The table below lists the calculated bulk modulus and Poisson's ratio of 9 crystals of space group P4_2/mmc. All values were obtained with PBEsol in VASP 6.6.1.

```
crystal  bulk modulus (GPa)  Poisson's ratio
ReW3                 335.22           0.3181
PdO                  183.54           0.4078
NiO                  210.73           0.3769
CuO                  163.71           0.4319
PdS                  115.46           0.4175
AgO                  122.37           0.4585
NiS                  120.95           0.4142
PtS                  149.09           0.3948
PtTe                  96.36           0.4234
```

The bulk modulus and the Poisson's ratio tend to move in opposite directions: a higher bulk modulus usually comes with a lower Poisson's ratio. An exception is found in CuO and NiS. The bulk modulus is 163.71 GPa for CuO and 120.95 GPa for NiS, so CuO has the higher bulk modulus, while its Poisson's ratio, 0.4319, is higher than that of NiS, 0.4142. Of all entries, PtTe shows the lowest bulk modulus, 96.36 GPa, and ReW3 the highest, 335.22 GPa.